Listed here are 13 crystals of three elements with their mean nearest-neighbour distance, formation energy and density. I obtained every value from PBEsol calculations run in VASP.

| crystal | mean nearest-neighbour distance (Å) | formation energy (eV/atom) | density (g/cm³) |
|---|---|---|---|
| CoCuSn (P6_3/mmc) | 2.522 | 0.11 | 9.63 |
| Co2NiCu3 (P-3m1) | 2.399 | 0.22 | 9.32 |
| BaAg2Pb (R-3m) | 3.009 | -0.21 | 8.08 |
| Cd3WN4 (Pmn2_1) | 2.012 | -0.03 | 7.90 |
| Ag4AsCl (R-3m) | 2.654 | 0.07 | 7.84 |
| Co2NiSi3 (P4/mmm) | 2.388 | -0.49 | 6.83 |
| Ge2SiN4 (spinel) | 1.853 | -0.41 | 5.79 |
| Sc6NiTe2 (P-62m) | 2.819 | -0.73 | 5.14 |
| Sr3GeO (Pm-3m) | 2.711 | -1.47 | 4.65 |
| RbIn3C5 (Amm2) | 1.873 | 0.87 | 3.44 |
| KVAs (P4/nmm) | 2.729 | -0.35 | 3.41 |
| KTcO4 (I4_1/a) | 1.890 | -1.81 | 3.32 |
| K4PBr (R-3m) | 3.203 | -0.73 | 1.87 |

I find the largest value of mean nearest-neighbour distance for K4PBr, 3.203 Å, and the smallest for Ge2SiN4, 1.853 Å. In this set, knowing the mean nearest-neighbour distance of a crystal tells little about its formation energy.